### Summary of gap between filled and empty levels and maximum atomic spin moment for point defects in crystals that contain hydrogen

The table below lists the gap between filled and empty levels and maximum atomic spin moment of 13 point defects in crystals that contain hydrogen, calculated at the PBE level with SIESTA.

```
crystal	crystal structure	defect	gap between filled and empty levels (eV)	max. spin moment of an atom (μB)
BaTiH2Se2	Pmm2	P-doped, cell of 24 atoms	0.000	0.5
LiH	rock salt	3.7% Ni	0.000	0.7
SrMg2FeH8	P-3m1	Fe-on-Mg antisite, cell of 36 atoms	0.000	3.2
CdHClO	P6_3mc	N-doped, cell of 32 atoms	0.000	0.6
ZnH2O2	–	H vacancy, sheet, cell of 34 atoms	0.305	0.8
RbNaH2O2	Pm	P-doped, +1% biaxial strain in the (001) plane, cell of 36 atoms	0.447	0.8
CsHSO4	P2_1/c	P-doped, cell of 28 atoms	0.561	0.8
InHO2	Pmn2_1	P-doped, cell of 32 atoms	0.593	0.6
Sc2H3F3	R32	O-doped, cell of 32 atoms	0.658	0.3
InHF2	P4/mmm	H interstitial, cell of 33 atoms	0.743	0.9
LiHF2	R-3m	H vacancy, −2% biaxial strain in the (0001) plane, cell of 31 atoms	1.042	0.5
Sc2P3H3O9	P6_3/m	H vacancy, cell of 33 atoms	1.639	0.6
CaH2O2	–	12.5% F, sheet	4.114	1.0
```

The gap between filled and empty levels shows no clear dependence on the maximum atomic spin moment in these results.